# Screening results: lattice parameters a for crystals with the zinc-blende structure

This table brings together the lattice parameters a of 8 crystals with the zinc-blende structure. The numbers come from calculations with PBEsol in VASP 6.6.1. The mean atomic mass listed for each crystal is fixed by its formula and is not an outcome of the calculations.

| crystal | a (Å) | mean atomic mass (u) |
|---|---|---|
| CuO | 4.4162 | 39.8 |
| RuN | 4.4997 | 57.5 |
| ZnCu | 5.4359 | 64.5 |
| BBi | 5.4541 | 109.9 |
| NiSb | 5.6281 | 90.2 |
| InF | 5.7109 | 66.9 |
| SbP | 6.2087 | 76.4 |
| KCl | 6.9636 | 37.3 |

In this table, the lattice parameter a and the mean atomic mass show no clear relation to each other. The largest lattice parameter a belongs to KCl and the smallest lattice parameter a to CuO, with 6.9636 Å and 4.4162 Å respectively.